We calculated the band gap, mean nearest-neighbour distance and density of 6 crystals of 5 elements with revPBE as implemented in GPAW, and the values are collected in the table. The mean atomic mass in the table was obtained from the chemical formula and was not a result of the calculations.

| crystal | structure | band gap (eV) | mean nearest-neighbour distance (Å) | density (g/cm³) | mean atomic mass (u) |
|---|---|---|---|---|---|
| Al2GaB3P3N3 | P31m | 0.94 | 1.7887 | 3.4 | 24 |
| AlGa2B3P3N3 | P31m | 0.65 | 1.7924 | 3.8 | 28 |
| NaLiMg2Pd2H6 | P-3m1 | 0.00 | 1.8784 | 3.3 | 25 |
| BaLaPbPO6 | F-43m | 2.72 | 2.0646 | 7.1 | 61 |
| Ba2NaLiPd2H6 | P-3m1 | 1.33 | 2.0669 | 4.5 | 44 |
| AlGaIn4As2P4 | Cm | 0.45 | 2.5021 | 4.4 | 69 |

The density was highest for BaLaPbPO6 (7.1 g/cm³) and lowest for NaLiMg2Pd2H6 (3.3 g/cm³). A tendency was seen for the density to be higher in crystals with a larger band gap. An exception was Al2GaB3P3N3, whose band gap of 0.94 eV exceeded the 0.45 eV of AlGaIn4As2P4, while its density of 3.4 g/cm³ was lower than the 4.4 g/cm³ of AlGaIn4As2P4.

It should be kept in mind that revPBE tends to give band gaps below the measured values.